## Exercise: comparing formation energy and volume per atom across crystals of space group R3m

We start from a table of 12 crystals of space group R3m. The columns give the formation energy and volume per atom, which were obtained from optB88-vdW calculations run in SIESTA. The mean atomic mass is not a result of the calculations. It follows directly from the chemical formula.

| crystal | mean atomic mass (u) | formation energy (eV/atom) | volume per atom (Å³) |
|---|---|---|---|
| LiScH2F2 | 15.32 | -2.1351 | 10.66 |
| LiLaH2F2 | 30.98 | -2.2538 | 12.38 |
| LiYH2F2 | 22.64 | -2.1970 | 12.65 |
| SiPbC2 | 64.83 | 0.8212 | 14.73 |
| AlIn4N5 | 55.63 | -0.4012 | 15.23 |
| Si4Ge2SnC3 | 41.23 | 0.1209 | 15.63 |
| InCuNCl | 56.96 | -0.1620 | 16.21 |
| LiInNCl | 42.80 | -0.9228 | 16.26 |
| InAuNCl | 90.31 | 0.0421 | 18.27 |
| WMoS4 | 68.01 | -1.1825 | 18.30 |
| GaAuTeSe | 118.32 | -0.0585 | 26.21 |
| In5Sb4As | 113.61 | -0.1135 | 35.25 |

In most rows, the mean atomic mass is higher when the volume per atom is larger. This is a tendency rather than a strict rule. Compare LiInNCl and SiPbC2. LiInNCl has the larger volume per atom, 16.26 Å³ against 14.73 Å³. But its mean atomic mass, 42.80 u, is lower than the 64.83 u of SiPbC2. The largest volume per atom in the table belongs to In5Sb4As (35.25 Å³). The smallest belongs to LiScH2F2 (10.66 Å³).